# Point defects in crystals that contain nitrogen, change in volume per atom, distance to the site's neighbours and gap between filled and empty levels

For each of 8 point defects in crystals that contain nitrogen, the change in volume per atom, distance to the site's neighbours and gap between filled and empty levels were calculated with r2SCAN, using the unnamed code, and are entered in the table.

| crystal | crystal structure | defect | change in volume (%) | mean distance to neighbours (Å) | gap between filled and empty levels (eV) |
|---|---|---|---|---|---|
| BN | zinc blende | Al-doped, cell of 54 atoms | 2.7 | 1.7453 | 4.83 |
| Al4Ga2P3N3 | P3m1 | Te-doped, cell of 48 atoms | 2.0 | 2.5541 | 0.00 |
| Al2GaInN4 | Cm | C-doped, cell of 32 atoms | 1.0 | 2.0138 | 0.27 |
| Sc5GaN6 | P-3m1 | Hf-doped, cell of 48 atoms | 0.0 | 2.2133 | 0.00 |
| YAl4N5 | C2/m | Zr-doped, cell of 60 atoms | 1.8 | 2.1975 | 0.00 |
| Zn2PN3 | Cmc2_1 | 25% Sb | 5.8 | 1.9641 | 2.19 |
| AlN | wurtzite | Br-doped, cell of 72 atoms | 2.8 | 2.4529 | 0.02 |
| KCSN | Pbcm | P-doped, cell of 32 atoms | 4.4 | 1.5882 | 3.07 |

There is a general tendency here for a larger gap between filled and empty levels to go with a smaller distance to the site's neighbours. Br-doped AlN goes against this: its gap between filled and empty levels is larger than that of Zr-doped YAl4N5 (0.02 eV against 0.00 eV), yet its distance to the site's neighbours of 2.4529 Å is larger than the 2.1975 Å of Zr-doped YAl4N5.